Sheets that contain lead, with computed electron affinity and band gap

The following values of electron affinity and band gap were computed for 10 sheets that contain lead. All calculations were performed with HSE06@PBE in GPAW 26.7.0. The calculations were performed on structures previously relaxed with PBE.

```
crystal	electron affinity (eV)	band gap (eV)
Sn2Pb2SO3	2.33	2.78
Pb2SO	2.77	2.17
Pb4S3O	2.91	1.54
PbF2	3.30	4.77
SnPbI4	3.74	2.76
CdSn2PbCl8	3.84	3.64
SnPbBr4	4.09	2.99
SnPbCl4	4.09	3.35
PbSb2Te4	4.22	1.16
PbO2	7.03	2.30
```

The largest band gap in the table is found for PbF2, at 4.77 eV, and the smallest band gap for PbSb2Te4, at 1.16 eV. No clear relation between the band gap and the electron affinity can be seen in this table. A mean band gap of 2.20 eV is obtained for the 4 crystals that contain oxygen, and one of 3.11 eV for the rest.